Using VASP 6.6.1 with PBEsol, the volume per atom, density and density of states near the Fermi level were calculated for 20 crystals that contain silicon, and the table below presents them side by side.

| crystal | structure | volume per atom (Å³) | density (g/cm³) | DOS within 0.2 eV of the Fermi level (states/eV per atom) |
|---|---|---|---|---|
| VSi | Pnma | 12.9 | 5.106 | 0.89 |
| CoPt2W2Si4 | P3m1 | 15.6 | 10.982 | 0.50 |
| Ti2Si | P-62m | 15.3 | 4.475 | 0.57 |
| TiTa2WSi4 | Pmm2 | 15.1 | 9.696 | 0.43 |
| Pd2SiSn | Pmn2_1 | 16.7 | 8.928 | 0.24 |
| NbNiSi | half-Heusler | 14.8 | 6.702 | 0.93 |
| Ru2Si | P6_3/mmc | 13.0 | 9.789 | 1.31 |
| Ni6SiGe2 | P-6 | 11.3 | 8.602 | 0.42 |
| Fe4Co2SiGe | P-4m2 | 10.9 | 8.435 | 0.44 |
| CdSiPbTe4 | R3m | 28.0 | 7.282 | 0.55 |
| NiRuSiGe | Pm | 13.2 | 8.193 | 0.38 |
| AgSiB | P6_3/mmc | 13.8 | 5.907 | 0.15 |
| CaPd2Si2 | I4/mmm | 17.1 | 6.012 | 0.53 |
| Hf3Nb3Si2 | R32 | 17.5 | 10.350 | 1.22 |
| Si7GeSn2 | R3m | 22.9 | 3.679 | 0.09 |
| VNi2Pd3SiGe2 | Pm | 13.5 | 9.010 | 0.67 |
| Ta2Si3Ge | Amm2 | 14.8 | 9.710 | 0.28 |
| HfTa2WSi4 | Pm | 15.2 | 11.405 | 0.48 |
| La2MnSiO6 | P4/mmm | 11.0 | 6.900 | 0.21 |
| Co3Pt2Si3Ge2 | P3m1 | 14.8 | 8.908 | 0.86 |

Of all the crystals in the table, HfTa2WSi4 has the highest density, at 11.405 g/cm³, whereas Si7GeSn2 has the lowest density, at 3.679 g/cm³. No clear trend emerges when the density is set against the density of states near the Fermi level for the crystals listed here.